The table lists the ionisation energy, electron affinity and band gap of 11 films with (11-20) faces, calculated with HSE06 in VASP. Structural relaxation preceded the calculations and was done with LDA.

```
crystal            crystal structure             film  ionisation energy (eV)  electron affinity (eV)  band gap (eV)
InGaZnO4(11-20)                  R3m            4.9 Å                     6.7                     4.0           2.66
GaAlAs2(11-20)                   R3m            8.0 Å                     5.6                     3.9           1.68
Ge2SnTe2Se(11-20)               P3m1            4.1 Å                     4.9                     3.8           1.08
Al3BAs4(11-20)                   R3m            3.8 Å                     5.9                     3.6           2.24
InSb(11-20)                 wurtzite           11.4 Å                     5.1                     3.6           1.46
HgZnTe2(11-20)                   R3m            8.8 Å                     5.5                     3.6           1.90
In3AsP2(11-20)                  P3m1            4.2 Å                     5.6                     3.3           2.34
Si(11-20)                   P6_3/mmc  9.5 Å, H-capped                     5.2                     3.2           1.98
Mg4Se3S(11-20)                   R3m            8.2 Å                     7.0                     3.0           3.96
Li5Br2Cl3(11-20)                R-3m            5.4 Å                     6.9                     1.5           5.38
BaSrCuBrO2(11-20)                R3m            6.1 Å                     4.0                     1.4           2.65
```

In most of the table, where the band gap is larger, the ionisation energy is higher as well. The tendency does not hold for BaSrCuBrO2(11-20) and GaAlAs2(11-20). The band gap of BaSrCuBrO2(11-20), 2.65 eV, is larger than that of GaAlAs2(11-20), 1.68 eV, but its ionisation energy, 4.0 eV, is lower than the 5.6 eV of GaAlAs2(11-20).